## Effective electron mass and formation energy of crystals of space group P2_1

Values of effective electron mass and formation energy for 11 crystals of space group P2_1 are given below. They were computed with the unnamed code using r2SCAN.

| crystal | electron mass (mₑ) | formation energy (eV/atom) |
|---|---|---|
| Mg2SiSnN4 | 0.296 | -0.9023 |
| Mg2SiGeN4 | 0.315 | -1.0466 |
| SiGeN2O | 0.419 | -1.2404 |
| ZnTeH4N2 | 0.437 | -0.2284 |
| ZnH4SeN2 | 0.484 | -0.2993 |
| Mg2AlInP2O10 | 0.557 | -2.6616 |
| SnSiO4 | 0.577 | -2.1956 |
| HfSi2GeO8 | 0.617 | -2.7767 |
| HfSiO4 | 0.643 | -3.1903 |
| HfTiSe4 | 0.742 | -1.2382 |
| YNbO4 | 1.770 | -3.3660 |

A larger effective electron mass mostly goes with a lower formation energy. One exception: effective electron mass is 0.742 mₑ for HfTiSe4 and 0.557 mₑ for Mg2AlInP2O10, while formation energy is -1.2382 eV/atom for HfTiSe4 and -2.6616 eV/atom for Mg2AlInP2O10, so the formation energy of HfTiSe4 is higher despite its larger effective electron mass. Formation energy: maximum -0.2284 eV/atom for ZnTeH4N2, minimum -3.3660 eV/atom for YNbO4.